This memo reports the distance to the site's neighbours and change in volume per atom of 15 point defects in crystals that contain palladium. All values were calculated with PBEsol using Quantum ESPRESSO.

```
crystal     crystal structure                      defect  mean distance to neighbours (Å)  change in volume (%)
Hf2Pd                  I4/mmm                      10% Zr                             3.12                   0.3
Ti3Pd5                 P4/mmm  Sc-doped, cell of 32 atoms                             2.92                   0.8
TlPd3                  I4/mmm                      25% Pb                             2.84                   0.4
Ti2AuPd                  Pmm2                    12.5% Ga                             2.78                  -0.5
Pd                        fcc  Pt-doped, cell of 27 atoms                             2.74                   0.1
Li2CdPd               Heusler                    12.5% In                             2.69                   0.3
Pd6Si2Ge                P-62m  As-doped, cell of 27 atoms                             2.65                   0.9
Co3PdSi3Ge                 R3                    16.7% Al                             2.65                   4.9
Ni3PdSi4                   Pm                      25% In                             2.64                   8.4
PdPtSi2                Pmn2_1                      25% Ga                             2.62                   1.1
Pd2Si                   P-62m                    11.1% Ga                             2.52                   0.7
MnNi6Pd                P4/mmm                    4.17% Zn                             2.51                   0.7
PdTeSe                   P3m1                     16.7% P                             2.44                  -1.7
K2PdBr4                P4/mmm                    16.7% Cu                             2.41                  -0.2
PdSeS              P2_12_12_1                       25% N                             2.03                  -8.4
```

Comparing change in volume per atom with distance to the site's neighbours across the table does not reveal a consistent trend. Of the crystals in the table, Hf2Pd with 10% Zr has the largest distance to the site's neighbours, at 3.12 Å, and PdSeS with 25% N has the smallest, at 2.03 Å.